# Distance to the site's neighbours, change in volume per atom and substitution energy for a set of point defects in crystals that contain zirconium

Calculated with PET-OMat-S in UPET, the distance to the site's neighbours, change in volume per atom and substitution energy of 12 point defects in crystals that contain zirconium are collected in the table below.

| crystal | crystal structure | defect | mean distance to neighbours (Å) | change in volume (%) | substitution energy (eV) |
|---|---|---|---|---|---|
| ZrTiN2 | Amm2 | Hf-doped, cell of 24 atoms | 2.2390 | 1.34 | −0.2 |
| ZrHfC2 | R-3m | Cl-doped, cell of 64 atoms | 2.5232 | 1.28 | −0.3 |
| Zr2W2C3 | R3m | Fe-doped, cell of 28 atoms | 2.0016 | −0.89 | 0.9 |
| ZrBeSi | P6_3/mmc | In-doped, cell of 24 atoms | 2.2885 | 2.63 | 2.3 |
| Zr2HfN3 | P-3m1 | Ti-doped, cell of 24 atoms | 2.2378 | −1.24 | 0.3 |
| ZrHfN2 | P-3m1 | Bi-doped, cell of 32 atoms | 2.4543 | 2.06 | 6.5 |
| Zr5Si3 | P6_3/mcm | Nb-doped, cell of 32 atoms | 2.7812 | −0.81 | 0.1 |
| Zr5Ge3 | P6_3/mcm | Sn-doped, cell of 32 atoms | 3.0285 | 1.25 | 0.8 |
| Zr5TiN6 | Pmmm | Nb-doped, cell of 24 atoms | 2.2688 | −0.91 | 1.6 |
| Li2ZrO3 | C2/c | Zn-doped, cell of 36 atoms | 2.1977 | −0.25 | 3.4 |
| ZrCo2Si2 | I4/mmm | Mo-doped, cell of 25 atoms | 2.9511 | −1.58 | 2.5 |
| ZrHf2C3 | Immm | S-doped, cell of 30 atoms | 2.4960 | 2.54 | −1.1 |

No clear relation between change in volume per atom and substitution energy shows up in this table. The largest change in volume per atom in the table belongs to In-doped ZrBeSi (2.63 %), the smallest to Mo-doped ZrCo2Si2 (−1.58 %). The defects are neutral, and their energies are for atoms exchanged with the pure elements.